# Films with (100) faces that contain arsenic: surface energy, electron affinity and band gap

Here we collect calculated values of the surface energy, electron affinity and band gap for 9 films with (100) faces that contain arsenic. Every value comes from PBE calculations run in VASP 6.6.1.

\begin{tabular}{lrrrrr}
\hline
crystal & crystal structure & film & surface energy (J/m²) & electron affinity (eV) & band gap (eV) \\
\hline
In5Sb3As2(100) & I-4m2 & 6.9 Å & 0.4 & 4.3 & 0.273 \\
Ga2InAs3(100) & I-4m2 & 6.2 Å & 0.5 & 4.6 & 0.323 \\
Al4GaAs2P3(100) & Imm2 & 5.9 Å & 0.8 & 5.0 & 0.428 \\
GaInAsP(100) & Pmn2\_1 & 4.1 Å & 0.4 & 3.6 & 1.734 \\
AlGa4As5(100) & I-4 & 18.2 Å & 0.9 & 3.6 & 0.815 \\
Al2InAs2P(100) & Imm2 & 8.2 Å & 0.6 & 4.1 & 1.236 \\
GaIn2As2P(100) & I-4m2 & 6.3 Å & 0.6 & 4.5 & 0.460 \\
AlIn2SbAs2(100) & Imm2 & 6.5 Å & 0.5 & 4.5 & 0.329 \\
AlGa2As3(100) & Imm2 & 8.1 Å & 0.6 & 4.0 & 1.111 \\
\hline
\end{tabular}

As a general trend, a crystal with a larger band gap tends to have a smaller electron affinity. One case running against this is Al4GaAs2P3(100), whose band gap (0.428 eV) exceeds that of In5Sb3As2(100) (0.273 eV) while its electron affinity (5.0 eV) is larger than that of In5Sb3As2(100) (4.3 eV).